Computed surface energy and density of states near the Fermi level of selected films with (100) faces

The table below lists the surface energy and density of states near the Fermi level of 9 films with (100) faces, calculated with PBE in SIESTA.

\begin{tabular}{lrrrr}
\hline
crystal & crystal structure & film & surface energy (J/m²) & DOS within 0.2 eV of the Fermi level (states/eV per atom) \\
\hline
WMo(100) & Cmmm & 7.9 Å & 3.86 & 1.31 \\
VWC(100) & Pmn2\_1 & 4.4 Å & 3.58 & 1.14 \\
HfTiN(100) & Pmn2\_1 & 7.9 Å & 2.52 & 0.81 \\
TiW4(100) & C2/m & 12.9 Å & 3.56 & 0.70 \\
MoSO(100) & Cmmm & 6.9 Å & 0.44 & 0.56 \\
SrHfRu2Ge2(100) & Pmn2\_1 & 4.4 Å & 1.06 & 0.50 \\
PdGe(100) & Pnma & 11.7 Å & 1.33 & 0.43 \\
InAu3(100) & Pmmn & 7.2 Å & 0.79 & 0.41 \\
HfWO4(100) & Pmn2\_1 & 7.6 Å & 1.42 & 0.31 \\
\hline
\end{tabular}

As a rule, though with some exceptions, the crystals with the higher densities of states near the Fermi level also have the higher surface energies. For MoSO(100) (density of states near the Fermi level 0.56 states/eV per atom, surface energy 0.44 J/m²) and HfWO4(100) (density of states near the Fermi level 0.31 states/eV per atom, surface energy 1.42 J/m²), the tendency fails: the higher density of states near the Fermi level belongs to MoSO(100), yet its surface energy is lower.